Crystals that contain arsenic: density of states near the Fermi level and Fermi velocity

We begin with a table of 10 crystals that contain arsenic and their density of states near the Fermi level and Fermi velocity. The values come from calculations with WC, carried out in Quantum ESPRESSO. These calculations start from structures that had been relaxed with PBEsol, not with the method used for the values themselves. The mean atomic mass in the table is not a result of the calculations. It follows directly from the formula.

```
crystal,structure,DOS within 0.2 eV of the Fermi level (states/eV per atom),mean atomic mass (u),mean Fermi velocity (×10⁵ m/s)
WAs,I4_1md,0.633,129.4,4.109
CuIrSbAs,P3m1,0.631,113.1,5.260
MoAs,I4_1md,0.704,85.4,3.423
CoCuSbAs,P3m1,0.662,79.8,4.504
In2AsN,R3m,0.189,79.6,3.789
AlWAsC,P3m1,0.534,74.4,6.575
CoAs,NiAs type,0.621,66.9,4.900
CoAs,wurtzite,0.877,66.9,2.172
FeAs,rock salt,1.474,65.4,3.095
FeAs,NiAs type,0.889,65.4,3.334
```

There is a tendency in the table for the Fermi velocity to be lower where the density of states near the Fermi level is higher. CuIrSbAs and In2AsN are one example that goes against this tendency. CuIrSbAs has the higher density of states near the Fermi level (0.631 states/eV per atom against 0.189 states/eV per atom), but its Fermi velocity is higher: 5.260 ×10⁵ m/s against 3.789 ×10⁵ m/s. Of all the crystals listed, AlWAsC has the highest Fermi velocity, at 6.575 ×10⁵ m/s. The lowest Fermi velocity belongs to CoAs (wurtzite), at 2.172 ×10⁵ m/s.